**Crystals that contain gold, calculated formation energy, Fermi velocity and mean nearest-neighbour distance**

Listed are 11 crystals that contain gold with their formation energy, Fermi velocity and mean nearest-neighbour distance, as calculated with PBEsol in VASP.

```
crystal,structure,formation energy (eV/atom),mean Fermi velocity (×10⁵ m/s),mean nearest-neighbour distance (Å)
YAuSeO,R3m,-1.5124,2.6,2.384
ThAu,Cmcm,-0.6248,3.3,2.976
Cu2AuSb,F-43m,0.1994,5.5,2.768
Cu2AgAu,Pmm2,0.0629,9.4,2.686
In3Au,C2/m,-0.0762,9.6,2.877
AuSn2,fluorite,-0.1492,9.7,2.892
ZnAu,NiAs type,-0.1180,10.8,2.642
Cu2AuSn,Heusler,-0.0073,11.0,2.716
Ag2AuSn,Heusler,-0.0088,11.1,2.882
Cd2AgAu,Pmm2,-0.1307,13.3,2.878
Zn3Au,Fm-3m,-0.0922,14.3,2.674
```

The formation energy and the Fermi velocity show no clear relation in this table. The Fermi velocity is highest for Zn3Au, at 14.3 ×10⁵ m/s, and lowest for YAuSeO, at 2.6 ×10⁵ m/s.